**Results for crystals that contain oxygen: maximum atomic spin moments**

We computed the maximum atomic spin moments of 10 crystals that contain oxygen at the HSEsol level in the unnamed plane-wave code, and the table gathers the values. The crystal structures had been relaxed with PBEsol before these calculations. The mean atomic mass listed alongside is simply derived from each formula.

```
crystal	structure	max. spin moment of an atom (μB)	mean atomic mass (u)
Sr2VSbO6	Amm2	0.60	44.39
Mg2ZnCuO4	Pm	0.65	30.19
SrRu2PbO6	I-42m	1.11	59.30
TaVO4	Pmn2_1	1.46	49.31
NbVO4	I-4m2	1.52	34.64
TiV3O6	R3	1.76	29.67
Cr2CdO4	spinel	2.49	40.06
Fe3O4	Fd-3m	3.80	33.08
Fe3TeO6	R3	3.91	39.11
Ba2NbFeO6	P4/mmm	4.02	51.94
```

Looking at the maximum atomic spin moment, the largest value belongs to Ba2NbFeO6 (4.02 μB) and the smallest to Sr2VSbO6 (0.60 μB). In this table, the mean atomic mass shows no clear dependence on the maximum atomic spin moment.